For 7 films with (100) faces, the mean nearest-neighbour distance and ionisation energy were calculated with PBE using VASP 6.6.1 and are given below.

| crystal | crystal structure | film | mean nearest-neighbour distance (Å) | ionisation energy (eV) |
|---|---|---|---|---|
| BaFe2P2O8(100) | P-1 | 12.1 Å | 1.718 | 4.575 |
| AlGa2Sb3(100) | Imm2 | 8.8 Å | 2.681 | 4.640 |
| Mg5Te3Se2(100) | C2/m | 9.2 Å | 2.732 | 5.177 |
| ZrSiO4(100) | I-4m2 | 5.6 Å | 1.777 | 5.863 |
| SrTiO3(100) | I4/mcm | 11.1 Å | 2.004 | 6.176 |
| NaTaO3(100) | Cmcm | 3.6 Å | 1.988 | 6.477 |
| NbVO5(100) | Pmn2_1 | 9.3 Å | 1.749 | 6.782 |

The mean nearest-neighbour distance does not follow the ionisation energy in any clear way here. The ionisation energy hardly distinguishes BaFe2P2O8(100) from AlGa2Sb3(100), at 4.575 eV and 4.640 eV. The mean nearest-neighbour distance, at 1.718 Å and 2.681 Å, does.